We report here the minimum direct gap and effective electron mass of 10 crystals of four elements, as calculated at the WC level in FLEUR MaX-R8.1. Structural relaxation had been performed separately, using PBEsol, before the properties were calculated. The mean atomic mass is not a calculated quantity but follows directly from the chemical formula.

```
crystal             minimum direct gap (eV)  electron mass (mₑ)  mean atomic mass (u)
Li2AlRhO4 (P-3m1)                      1.27                0.89                 25.97
CaZr2SnO6 (P4/mmm)                     2.66                0.70                 43.72
CaMoPb2O6 (Fm-3m)                      1.77                0.69                 64.64
Sr2BiSbO6 (C2/m)                       2.71                0.44                 60.20
Sr2HfPbO6 (Fm-3m)                      2.62                0.31                 65.69
Al3InAs2P2 (Pmm2)                      1.26                0.29                 50.94
Al2GaP2N (Imm2)                        0.77                0.21                 33.27
AlGa2Sb2P (I-4m2)                      0.49                0.18                 73.49
Zn2Cd2SeS3 (P3m1)                      0.68                0.11                 66.34
ZnCdTeSe (Pmm2)                        0.49                0.06                 96.09
```

Broadly speaking, the minimum direct gap follows the effective electron mass: where one is larger, the other is usually larger. This tendency is not without exceptions. Li2AlRhO4 has a larger effective electron mass than Sr2BiSbO6 (0.89 mₑ against 0.44 mₑ), yet its minimum direct gap is smaller (1.27 eV against 2.71 eV). With effective electron masses of 0.70 mₑ and 0.69 mₑ, CaZr2SnO6 and CaMoPb2O6 are nearly matched, but the minimum direct gap of CaZr2SnO6 is 2.66 eV and that of CaMoPb2O6 is 1.77 eV. Crystals that contain oxygen, of which there are 5, show a mean minimum direct gap of 2.21 eV, against 0.74 eV for the rest of the table.